The table lists the volume per atom and basal-plane product of resistivity and mean free path of 12 crystals that contain copper, calculated with r2SCAN in the unnamed code.

```
crystal,structure,volume per atom (Å³),basal-plane product of resistivity and mean free path (×10⁻¹⁶ Ω m²)
Cu4Mo,I4/m,12.39,15.0
ScCu3,I4/mmm,13.88,10.0
In2Cu2SnSb,P-4m2,21.80,13.0
AlCu2Ag,P-3m1,13.92,9.3
CuPt,WC type,13.66,6.8
Al4Cu,I4/mmm,14.81,6.8
CuRh,P3m1,12.81,6.7
InCu2Ag,P-6m2,17.73,8.9
CuAuPd2Sn,P3m1,17.87,9.7
Al2CuPt3,P4/mmm,14.00,8.1
HfCu2Si2,I4/mmm,14.02,23.2
CuPt2,I4/mmm,14.07,5.3
```

The volume per atom and the basal-plane product of resistivity and mean free path do not appear to be related in any consistent way here. A similar volume per atom does not guarantee a similar basal-plane product of resistivity and mean free path: AlCu2Ag and HfCu2Si2 have a volume per atom of 13.92 Å³ and 14.02 Å³, but a basal-plane product of resistivity and mean free path of 9.3 ×10⁻¹⁶ Ω m² and 23.2 ×10⁻¹⁶ Ω m². The 3 crystals that contain platinum have a mean basal-plane product of resistivity and mean free path of 6.7 ×10⁻¹⁶ Ω m². For the remainder the mean is 11.4 ×10⁻¹⁶ Ω m². In terms of basal-plane product of resistivity and mean free path, HfCu2Si2 comes top with 23.2 ×10⁻¹⁶ Ω m² and CuPt2 bottom with 5.3 ×10⁻¹⁶ Ω m².